Calculations with PBEsol in VASP 6.6.1 have given us the lattice parameter a, band gap and density of 11 crystals with the Heusler structure that contain arsenic, which are set out in the table below. The mean atomic mass in the table is not a result of the calculations but follows directly from the formula.

```
crystal  mean atomic mass (u)   a (Å)  band gap (eV)  density (g/cm³)
Ba2AuAs                136.64  7.8365            0.5             7.54
Sr2AuAs                111.78  7.5168            0.4             6.99
MnPd2As                 85.67  6.1855            0.0             9.62
Mg2AuAs                 80.13  6.6389            0.0             7.28
LiAg2As                 74.40  6.3763            0.0             7.62
LiRh2As                 71.92  5.8511            0.0             9.54
ZnCo2As                 64.54  5.7095            0.0             9.21
CsNa2As                 63.45  7.6652            0.6             3.74
KNa2As                  40.00  7.3285            0.5             2.70
Li2CuAs                 38.09  5.9290            0.0             4.86
NaLi2As                 27.95  6.3821            1.1             2.86
```

The density ranges from 2.70 g/cm³ for KNa2As up to 9.62 g/cm³ for MnPd2As. The table suggests that a larger band gap goes, more often than not, with a lower density. The comparison between Ba2AuAs and Li2CuAs runs the other way. Although the band gap of Ba2AuAs is larger, at 0.5 eV against 0.0 eV, its density is higher, at 7.54 g/cm³ against 4.86 g/cm³. Taking the mean density separately, we obtain 3.10 g/cm³ for the 3 crystals that contain sodium and 7.83 g/cm³ for all others.